## Mean nearest-neighbour distance and band gap of crystals that contain oxygen: calculated values

The table below lists the mean nearest-neighbour distance and band gap of 14 crystals that contain oxygen, as they were calculated with PW91 in GPAW.

| crystal | mean nearest-neighbour distance (Å) | band gap (eV) |
|---|---|---|
| ScIn3O6 (R3) | 2.12 | 2.08 |
| SnPbO3 (cubic perovskite) | 2.22 | 1.18 |
| Ca2InAgO4 (P4/mmm) | 2.17 | 1.30 |
| SnSiO4 (Cmmm) | 1.86 | 1.93 |
| HfSi2O6 (C222) | 1.67 | 4.98 |
| Ga2CdO4 (spinel) | 2.06 | 1.57 |
| SrHfO3 (cubic perovskite) | 2.25 | 3.73 |
| LuYO3 (P3m1) | 2.25 | 4.15 |
| HfPbO3 (cubic perovskite) | 2.25 | 2.38 |
| TiO2 (P4_2/nmc) | 1.89 | 2.51 |
| GeO2 (I4_1/amd) | 1.89 | 1.97 |
| KTaO3 (R-3) | 2.09 | 4.47 |
| Sr2HfTiO6 (Fm-3m) | 2.16 | 2.51 |
| TiGeO4 (Cmmm) | 1.93 | 1.20 |

Across these crystals, the mean nearest-neighbour distance did not follow the band gap in any recognisable way.